Calculated maximum atomic spin moments of crystals of four elements

For 6 crystals of four elements, the table gives the maximum atomic spin moments obtained from PBE calculations in SIESTA 5.4.2. The crystal structures had been relaxed with PBEsol before these calculations. The mean atomic mass is not a calculated result but follows from the formula.

| crystal | structure | mean atomic mass (u) | max. spin moment of an atom (μB) |
|---|---|---|---|
| LiMn2InO4 | Pmm2 | 36.95 | 4.468 |
| Ba2LaRuO6 | R-3 | 61.06 | 1.908 |
| Ba2CuB6O12 | R-3 | 28.34 | 0.646 |
| MnCrB7C | Pm | 19.46 | 0.513 |
| Sr2HfMnO6 | P4/mmm | 50.47 | 2.727 |
| VCrCN | Cm | 32.24 | 1.454 |

At 4.468 μB, the maximum atomic spin moment of LiMn2InO4 is the largest in the set. That of MnCrB7C, 0.513 μB, is the smallest. The maximum atomic spin moment and the mean atomic mass tend to rise together: crystals with a larger maximum atomic spin moment mostly show a higher mean atomic mass. With a maximum atomic spin moment of 4.468 μB, LiMn2InO4 exceeds Ba2LaRuO6 (1.908 μB) in this respect, yet the mean atomic mass of LiMn2InO4, 36.95 u, is lower than that of Ba2LaRuO6, 61.06 u.